The table collects the calculated band gaps of 15 crystals that contain selenium, obtained with TASK as implemented in GPAW 26.7.0. Prior to these calculations, the structures were relaxed with r2SCAN+D3(BJ). The mean atomic mass listed in the table is obtained from the formula alone, not from the calculations.

<table>
<tr><th>crystal</th><th>band gap (eV)</th><th>mean atomic mass (u)</th></tr>
<tr><td>Zr3Se2S4 (P-1)</td><td>1.38</td><td>62.2</td></tr>
<tr><td>Ga2SeS (Cm)</td><td>2.37</td><td>62.6</td></tr>
<tr><td>Ti2Sn3Se5S5 (Cm)</td><td>0.76</td><td>67.1</td></tr>
<tr><td>ZrSeS (P2/m)</td><td>1.18</td><td>67.4</td></tr>
<tr><td>GaSe (R3m)</td><td>2.19</td><td>74.3</td></tr>
<tr><td>Zr2TeSeS2 (Pm)</td><td>0.28</td><td>75.5</td></tr>
<tr><td>SnSeS (P6_3mc)</td><td>1.53</td><td>76.6</td></tr>
<tr><td>ZrHf2Se3S3 (P3m1)</td><td>0.91</td><td>86.8</td></tr>
<tr><td>InSe (C2/m)</td><td>1.84</td><td>96.9</td></tr>
<tr><td>InSe (R3m)</td><td>1.52</td><td>96.9</td></tr>
<tr><td>WSeS (P-6m2)</td><td>0.82</td><td>98.3</td></tr>
<tr><td>ScSbTe2Se (P2_1/m)</td><td>1.39</td><td>100.2</td></tr>
<tr><td>HfSe2 (CdI2 type)</td><td>1.33</td><td>112.1</td></tr>
<tr><td>HgSe (P3_221)</td><td>1.47</td><td>139.8</td></tr>
<tr><td>Bi4Te4SeS (P2/m)</td><td>1.05</td><td>145.7</td></tr>
</table>

The mean atomic mass and the band gap do not appear to be related in any systematic way here. Values of the band gap range from 0.28 eV for Zr2TeSeS2 to 2.37 eV for Ga2SeS.